## Crystals of two elements: density and volume per atom

Using VASP 6.6.1 with PBE+D3(BJ), we calculated the density and volume per atom of 7 crystals of two elements. The results are tabulated here. The formula alone determines the mean atomic mass listed in the table.

```
crystal  structure  mean atomic mass (u)  density (g/cm³)  volume per atom (Å³)
Bi2Se3        R-3m                   131                8                    28
LiSb2         R-3m                    83                6                    24
BN             P-1                    12                2                     9
TaS2      P6_3/mmc                    82                7                    18
Si3N4         P6_3                    20                3                    10
ScS      rock salt                    39                4                    17
CuAu        P4/mmm                   130               15                    14
```

The data show a tendency for mean atomic mass to be higher where volume per atom is larger. Compared with CuAu, TaS2 has a larger volume per atom (18 Å³ versus 14 Å³) and yet a lower mean atomic mass (82 u versus 130 u). With 28 Å³, the volume per atom of Bi2Se3 is the largest in the set. At the other end, BN has 9 Å³.